Calculated density of states near the Fermi level and maximum atomic spin moment for point defects in crystals that contain nickel

Calculated values of the density of states near the Fermi level and maximum atomic spin moment for 7 point defects in crystals that contain nickel are collected in the table. The calculations used PBEsol in SIESTA.

| crystal | crystal structure | defect | DOS within 0.4 eV of the Fermi level (states/eV per atom) | max. spin moment of an atom (μB) |
|---|---|---|---|---|
| Ni | fcc | Pd-doped, cell of 27 atoms | 1.5 | 0.67 |
| Co2NiCu | Pmm2 | 12.5% Pt | 1.1 | 1.63 |
| Fe3CoNi2 | P4/mmm | 25% Zn | 1.0 | 2.55 |
| Co2NiPt | P3m1 | 11.1% Fe | 1.0 | 2.70 |
| MnFe3Ni12 | P4/mmm | close pair of Co dopants, cell of 16 atoms | 0.9 | 2.90 |
| Fe5Co2NiPt2 | P4/mmm | 10% Ag | 0.8 | 3.06 |
| Fe3Co2Ni7 | Pmm2 | 14.3% Pt | 0.8 | 2.85 |

Grouping the crystals helps here: the 4 that contain iron have a mean density of states near the Fermi level of 0.9 states/eV per atom, the rest a mean of 1.2 states/eV per atom. On the whole, the maximum atomic spin moment is smaller where the density of states near the Fermi level is higher. MnFe3Ni12 (close pair of Co dopants) goes against this tendency. Its density of states near the Fermi level is higher than that of Fe3Co2Ni7 with 14.3% Pt (0.9 states/eV per atom against 0.8 states/eV per atom), yet its maximum atomic spin moment, 2.90 μB, is larger than the 2.85 μB of Fe3Co2Ni7 with 14.3% Pt.